# Transverse speed of sound, formation energy and Young's modulus of crystals that contain lead

The table lists transverse speed of sound, formation energy and Young's modulus for 9 crystals that contain lead. All values were calculated with PET-MAD-S 1.6+D3(BJ) in UPET 0.3.1.

```
crystal	structure	transverse speed of sound (km/s)	formation energy (eV/atom)	Young's modulus (GPa)
Mg5PbSe3S3	Cm	1.8	-1.3832	31.38
MgSnPbBr6	P312	1.6	-1.3186	33.43
MgPb2Br6	P-31m	1.6	-1.4019	34.86
Cs3Cd2PbF9	P-3m1	2.0	-2.7659	62.03
CaPbF4	R-3m	2.3	-3.4324	79.90
Zn4Ge2SnPbAs8	C2	2.4	-0.1910	88.06
GePbC2	P-4m2	3.2	1.0149	209.84
Si4PbC5	I-4m2	5.1	0.1265	335.68
Si4GePbN8	F-43m	5.0	-0.6041	389.57
```

The trend is positive. A higher transverse speed of sound usually comes with a higher Young's modulus. Mg5PbSe3S3 and MgPb2Br6 form an exception. Mg5PbSe3S3 has a higher transverse speed of sound (1.8 km/s against 1.6 km/s). Its Young's modulus is lower all the same (31.38 GPa against 34.86 GPa). The Young's modulus spans from 31.38 GPa for Mg5PbSe3S3 to 389.57 GPa for Si4GePbN8. A mean Young's modulus of 33.22 GPa holds for the 3 crystals that contain magnesium. The remaining ones average 194.18 GPa.

These are calculated crystals. Some have not been made and exist only on paper. The calculations do not show which can be.